# A table of effective hole mass and band gap for crystals that contain lutetium

In this section we look at 10 crystals that contain lutetium, whose effective hole mass and band gap were calculated with PBEsol in FLEUR and are given in the table below. The structures used here were not relaxed with the same method. They had been relaxed with PBE first. Do not count the mean atomic mass among the results. You can work it out from the formula.

```
crystal,hole mass (mₑ),mean atomic mass (u),band gap (eV)
LiLuO2 (R-3m),2.303,53.48,4.1
LuYAl2O6 (P-3m1),1.261,41.38,3.4
LuScAl2O6 (P-3m1),1.185,36.99,3.7
LuAgO2 (R-3m),1.142,78.71,0.6
LaLuAl2O6 (I-42m),1.109,46.38,3.8
RbLuO2 (R-3m),0.905,73.11,3.2
LaLuO3 (I4/mcm),0.819,72.38,2.3
LuTlO2 (R-3m),0.529,102.84,1.0
NaLuSeS (I4_1md),0.508,77.25,1.9
LuAlN2 (I4_1/amd),0.388,57.49,1.0
```

A rough rule holds in this set. A larger band gap tends to come with a larger effective hole mass. Treat it as a tendency only. Not every pair follows the trend. For LaLuO3 the band gap is 2.3 eV and the effective hole mass is 0.819 mₑ. For LuAgO2 they are 0.6 eV and 1.142 mₑ. So LaLuO3 has the larger band gap, but its effective hole mass is smaller. LaLuAl2O6 and LuYAl2O6 likewise go against the tendency. With 3.8 eV, LaLuAl2O6 has a larger band gap than LuYAl2O6, which has 3.4 eV. But the effective hole mass of LaLuAl2O6 is smaller: 1.109 mₑ, compared with 1.261 mₑ for LuYAl2O6. PBEsol usually underestimates band gaps compared with measurement.